We calculated the surface energy and mean nearest-neighbour distance of 12 films that contain germanium. The method was PET-OMat-S, and the program was UPET 0.3.1. The results fill the table below.

| crystal | crystal structure | film | surface energy (J/m²) | mean nearest-neighbour distance (Å) |
|---|---|---|---|---|
| Ca2GeSn(010) | Amm2 | 7.1 Å | 0.762 | 2.904 |
| NaAlGe(100) | P4/nmm | 4.2 Å | 0.513 | 2.677 |
| ZrSiGe(110) | F222 | 4.4 Å | 1.319 | 2.566 |
| YCu2Ge2(100) | I4/mmm | 4.0 Å | 1.232 | 2.535 |
| PdPtGe2(010) | Pmn2_1 | 11.4 Å | 1.164 | 2.513 |
| SiGe2Pb(11-20) | P3m1 | 8.3 Å | 0.506 | 2.510 |
| MgNi2AgGe2(100) | Pmn2_1 | 8.1 Å | 1.006 | 2.467 |
| FeGe(001) | P2_13 | 9.3 Å | 1.244 | 2.385 |
| CoGe(001) | P2_13 | 9.1 Å | 1.257 | 2.367 |
| NiPdSiGe(100) | Pmn2_1 | 10.1 Å | 1.197 | 2.355 |
| Ge4SnC(11-20) | P3m1 | 5.8 Å | 0.178 | 2.267 |
| MgGeN2(010) | Pna2_1 | 10.0 Å | 1.648 | 1.893 |

Does the surface energy follow the mean nearest-neighbour distance here? Not in any clear way. MgGeN2(010) has the highest surface energy in the table, at 1.648 J/m². Ge4SnC(11-20) has the lowest, at 0.178 J/m².